### Minimum direct gaps for a set of crystals that contain aluminium

The following table gathers 10 crystals that contain aluminium, together with their minimum direct gaps as calculated at the revPBE+D3(BJ) level in SIESTA. The structures entering these calculations come from an earlier relaxation with PBEsol. Unlike the other columns, the mean atomic mass was not calculated but simply follows from the formula of each crystal.

```
crystal,structure,minimum direct gap (eV),mean atomic mass (u)
AlGa2AsP2,Cm,1.805,51
Al3In2As5,R3m,0.993,69
ZnAl2O4,spinel,4.225,26
AlB2N3,P3m1,4.209,15
GaAlAs2,Cm,1.353,62
InAlN2,R3m,1.017,42
AlGaInN3,P2_1,1.872,42
LiAlO2,P4_12_12,4.817,16
Al3In2As2P3,R3m,1.704,55
GaAlSb2,R3m,0.550,85
```

Of all the crystals here, LiAlO2 has the largest minimum direct gap (4.817 eV), while GaAlSb2 has the smallest (0.550 eV). On the whole, the mean atomic mass falls as the minimum direct gap rises: where the minimum direct gap is larger, the mean atomic mass is usually lower. Not every pair follows the trend. Compare Al3In2As2P3 and InAlN2: the minimum direct gap is 1.704 eV for Al3In2As2P3 and 1.017 eV for InAlN2, while the mean atomic mass is 55 u and 42 u, so here the mean atomic mass is higher for the crystal whose minimum direct gap is larger. The 4 crystals that contain gallium have a mean minimum direct gap of 1.395 eV, while the others average 2.827 eV.